## Table of Debye temperature, maximum zone-centre phonon frequency without LO shift and bulk modulus for crystals of three elements

The following table gives the Debye temperature, maximum zone-centre phonon frequency without LO shift and bulk modulus for 19 crystals of three elements. The values are results of SevenNet-0+D3(BJ) calculations run in SevenNet 0.13.0.

| crystal | elastic Debye temperature (K) | max. phonon at Γ, no LO shift (cm⁻¹) | bulk modulus (GPa) |
|---|---|---|---|
| CdHg4Te5 (I-4m2) | 101.82 | 144.3 | 40 |
| ZrPdGe (half-Heusler) | 191.94 | 178.2 | 141 |
| Zn6Te5Se (C2) | 176.69 | 189.4 | 50 |
| TiPdGe (half-Heusler) | 155.60 | 202.4 | 141 |
| TiNiSn (half-Heusler) | 259.81 | 205.1 | 127 |
| CdHg4S5 (I-4m2) | 124.30 | 268.5 | 54 |
| Al3Ga4As7 (P1) | 299.00 | 322.7 | 68 |
| Zr3HfS8 (P-43m) | 228.64 | 340.1 | 125 |
| Sr2I2O (Cmmm) | 187.79 | 343.2 | 33 |
| Sr3Ca2O5 (C2/m) | 474.78 | 422.5 | 89 |
| Li2SnO3 (Cmc2_1) | 374.41 | 669.1 | 65 |
| Zr2N2O (I4/mmm) | 311.91 | 682.6 | 132 |
| MgHf2O5 (Cmcm) | 403.24 | 699.0 | 145 |
| YTaO4 (P2_1) | 455.90 | 780.2 | 159 |
| TaBi3O7 (P-1) | 289.38 | 803.3 | 100 |
| Ti5SiN8 (F-43m) | 689.96 | 811.8 | 243 |
| CdCS3 (R-3c) | 222.28 | 825.2 | 55 |
| MgNb2O6 (P2_12_12) | 482.16 | 837.8 | 138 |
| HfGeO4 (C2/m) | 323.72 | 905.4 | 146 |

In general, the maximum zone-centre phonon frequency without LO shift is higher where the Debye temperature is higher. A counterexample is provided by Sr3Ca2O5 and CdCS3. The former has the higher Debye temperature, 474.78 K as opposed to 222.28 K, but the lower maximum zone-centre phonon frequency without LO shift, 422.5 cm⁻¹ as opposed to 825.2 cm⁻¹.

Another case of this kind concerns ZrPdGe and CdHg4S5. The Debye temperature of ZrPdGe, at 191.94 K, is higher than the 124.30 K found for CdHg4S5. Nevertheless, its maximum zone-centre phonon frequency without LO shift is lower, with 178.2 cm⁻¹ compared with 268.5 cm⁻¹. The highest maximum zone-centre phonon frequency without LO shift in the table belongs to HfGeO4 (905.4 cm⁻¹), whereas the lowest maximum zone-centre phonon frequency without LO shift is found for CdHg4Te5 (144.3 cm⁻¹). For the rest of the table the mean maximum zone-centre phonon frequency without LO shift is 348.8 cm⁻¹, whereas for the 9 crystals that contain oxygen it is 682.6 cm⁻¹. Although the Debye temperature of Sr3Ca2O5 (474.78 K) is close to that of MgNb2O6 (482.16 K), the two differ clearly in maximum zone-centre phonon frequency without LO shift, with 422.5 cm⁻¹ against 837.8 cm⁻¹.